### Ionisation energy, electron affinity and band gap across a set of films that contain tellurium

The table gives calculated values of the ionisation energy, electron affinity and band gap for 11 films that contain tellurium. The calculations were done in Quantum ESPRESSO 7.5 with PBEsol. A separate method, PBE, was used to relax the crystal structures before these calculations were made.

| crystal | crystal structure | film | ionisation energy (eV) | electron affinity (eV) | band gap (eV) |
|---|---|---|---|---|---|
| KNaTe(001) | Pnma | 18.8 Å | 3.59 | 1.79 | 1.800 |
| SrCaTeS(11-20) | R3m | 11.0 Å | 4.24 | 2.66 | 1.587 |
| ZnCdTe2(11-20) | P3m1 | 9.0 Å | 5.43 | 3.77 | 1.668 |
| SnPbTeSe(11-20) | R3m | 8.9 Å | 4.71 | 3.89 | 0.821 |
| Ge2TeS(010) | Cm | 8.1 Å | 4.99 | 4.08 | 0.908 |
| ZnHg2Te3(010) | Imm2 | 6.9 Å | 5.10 | 4.18 | 0.917 |
| MgHgTeSe(11-20) | R3m | 13.5 Å | 5.30 | 4.36 | 0.945 |
| Cd3TeSeS(100) | Imm2 | 8.9 Å | 5.47 | 4.37 | 1.101 |
| HgTe(110) | zinc blende | 9.4 Å | 5.02 | 4.44 | 0.573 |
| Cd5Te3Se2(110) | – | 12 Å, Se at the surface | 5.43 | 4.51 | 0.919 |
| Cd5Te3S2(110) | – | 12 Å, S at the surface | 5.45 | 4.70 | 0.744 |

Among these crystals, the ionisation energy is highest for Cd3TeSeS(100) (5.47 eV) and lowest for KNaTe(001) (3.59 eV). The ionisation energy and the electron affinity seem to follow each other: in most cases, a crystal with a higher ionisation energy also has a larger electron affinity. An exception is ZnCdTe2(11-20): its ionisation energy is higher than that of HgTe(110) (5.43 eV against 5.02 eV), yet its electron affinity is smaller (3.77 eV against 4.44 eV). Another case that does not fit is the comparison of Cd3TeSeS(100) with Cd5Te3Se2(110). Here Cd3TeSeS(100) reaches a higher ionisation energy of 5.47 eV, compared with 5.43 eV for Cd5Te3Se2(110), and yet its electron affinity of 4.37 eV is smaller than the 4.51 eV of Cd5Te3Se2(110). The mean ionisation energy is 5.45 eV for the 4 crystals that contain cadmium and 4.71 eV for the others.